**Band gap and density of crystals of space group I-42d**

I calculated the band gap and density of 9 crystals of space group I-42d with PBEsol in SIESTA 5.4.2, and the table below lists the results. Unlike the other columns, the mean atomic mass is not computed but read off the formula.

<table>
<tr><th>crystal</th><th>band gap (eV)</th><th>mean atomic mass (u)</th><th>density (g/cm³)</th></tr>
<tr><td>MgSiN2</td><td>3.33</td><td>20.10</td><td>3.11</td></tr>
<tr><td>LiBS2</td><td>2.29</td><td>20.47</td><td>2.30</td></tr>
<tr><td>NaPN2</td><td>4.46</td><td>20.49</td><td>3.12</td></tr>
<tr><td>LiAlS2</td><td>3.32</td><td>24.51</td><td>2.05</td></tr>
<tr><td>LiGaS2</td><td>2.96</td><td>35.20</td><td>2.91</td></tr>
<tr><td>TiZnN2</td><td>1.70</td><td>35.32</td><td>4.93</td></tr>
<tr><td>InAlN2</td><td>1.52</td><td>42.45</td><td>5.49</td></tr>
<tr><td>AlInAs2</td><td>0.74</td><td>72.91</td><td>4.69</td></tr>
<tr><td>Cd2TeS</td><td>0.80</td><td>96.12</td><td>5.56</td></tr>
</table>

The density of Cd2TeS, 5.56 g/cm³, is the highest density here, while that of LiAlS2, 2.05 g/cm³, is the lowest density. I see a tendency for the density to be higher where the mean atomic mass is higher. I note LiAlS2 as an exception. Against MgSiN2, it has the higher mean atomic mass (24.51 u against 20.10 u), while its density is lower (2.05 g/cm³ against 3.11 g/cm³). Although the atoms of LiAlS2 are heavier than those of MgSiN2, it comes out less dense, because each atom occupies 19.83 Å³ while in MgSiN2 it is 10.74 Å³. Taking only the 3 crystals that contain lithium, I get a mean density of 2.42 g/cm³. The others give 4.48 g/cm³.